For 17 crystals of two elements, the density, mean nearest-neighbour distance and formation energy come from calculations with PET-OMat-S in UPET 0.3.1. The table collects them.

<table>
<tr><th>crystal</th><th>structure</th><th>density (g/cm³)</th><th>mean nearest-neighbour distance (Å)</th><th>formation energy (eV/atom)</th></tr>
<tr><td>InBi</td><td>P4/nmm</td><td>8.555</td><td>3.1698</td><td>0.0190</td></tr>
<tr><td>CaLi2</td><td>I4/mmm</td><td>1.096</td><td>3.1318</td><td>0.0095</td></tr>
<tr><td>Hf2Ta3</td><td>C2/m</td><td>15.130</td><td>2.8780</td><td>0.1063</td></tr>
<tr><td>ThRu2</td><td>cubic Laves</td><td>12.758</td><td>2.8696</td><td>-0.2847</td></tr>
<tr><td>PtSb4</td><td>Ccce</td><td>8.841</td><td>2.8364</td><td>-0.0769</td></tr>
<tr><td>AgTe</td><td>zinc blende</td><td>6.157</td><td>2.7423</td><td>0.0424</td></tr>
<tr><td>Nb3Al8</td><td>C2/m</td><td>4.598</td><td>2.7277</td><td>-0.3613</td></tr>
<tr><td>TiCu</td><td>R-3m</td><td>6.434</td><td>2.6956</td><td>0.0933</td></tr>
<tr><td>CrAl5</td><td>R-3c</td><td>3.483</td><td>2.6877</td><td>-0.0953</td></tr>
<tr><td>Ru3Mo</td><td>P6_3/mmc</td><td>11.643</td><td>2.6858</td><td>-0.0603</td></tr>
<tr><td>Al2Mo3</td><td>P4/mbm</td><td>7.373</td><td>2.5506</td><td>0.0169</td></tr>
<tr><td>Ti2Co</td><td>CdI2 type</td><td>5.822</td><td>2.5499</td><td>-0.0342</td></tr>
<tr><td>Cu5Ru</td><td>R-3m</td><td>8.744</td><td>2.3936</td><td>0.4845</td></tr>
<tr><td>Si3Ge2</td><td>C2/m</td><td>3.526</td><td>2.3913</td><td>0.0140</td></tr>
<tr><td>Si5Ge</td><td>Imm2</td><td>2.823</td><td>2.3732</td><td>0.0085</td></tr>
<tr><td>Ru2N</td><td>R-3m</td><td>10.711</td><td>2.1342</td><td>0.4944</td></tr>
<tr><td>CoH3</td><td>R-3c</td><td>4.568</td><td>1.5851</td><td>0.2860</td></tr>
</table>

Here the density and the mean nearest-neighbour distance seem unrelated. Neither tracks the other in a clear way. The density ranges from 1.096 g/cm³ for CaLi2 to 15.130 g/cm³ for Hf2Ta3.